Calculated density and mean nearest-neighbour distance for crystals that contain indium

I calculated the density and mean nearest-neighbour distance of 12 crystals that contain indium with PBEsol, using VASP 6.6.1, and the values are collected in the table below. The mean atomic mass I list is simply worked out from the formula of each crystal.

| crystal | mean atomic mass (u) | density (g/cm³) | mean nearest-neighbour distance (Å) |
|---|---|---|---|
| La2In8Rh (P4/mmm) | 118.12 | 8.03 | 3.048 |
| In2BiSb (R3m) | 140.09 | 6.41 | 2.849 |
| InAuSeS (R3m) | 105.71 | 8.66 | 2.692 |
| AlIn2SbAs2 (Imm2) | 88.04 | 5.14 | 2.600 |
| InNi2 (C2/m) | 77.40 | 9.50 | 2.462 |
| Al2Ga2InAs3P2 (Pm) | 59.49 | 4.35 | 2.415 |
| Ga3In3As4N2 (Pm) | 73.44 | 5.91 | 2.246 |
| In2B2As3P (Pmm2) | 63.38 | 5.42 | 2.226 |
| YInO3 (Pm) | 50.34 | 6.51 | 2.183 |
| Ga3InN4 (I4/mmm) | 47.50 | 7.66 | 2.108 |
| Al2In4AsPN4 (Cm) | 56.26 | 5.46 | 2.088 |
| Ga5InN6 (C2/m) | 45.62 | 7.55 | 2.079 |

- The spread in density is set by InNi2, at 9.50 g/cm³, and Al2Ga2InAs3P2, at 4.35 g/cm³.
- I looked for a trend between density and mean nearest-neighbour distance, but the values look scattered.
- With a density of 6.41 g/cm³, In2BiSb is close to YInO3 at 6.51 g/cm³. Their mean nearest-neighbour distances, though, are 2.849 Å and 2.183 Å.
- Among the 5 crystals that contain arsenic, the mean density is 5.26 g/cm³, compared with 7.76 g/cm³ for the remaining ones.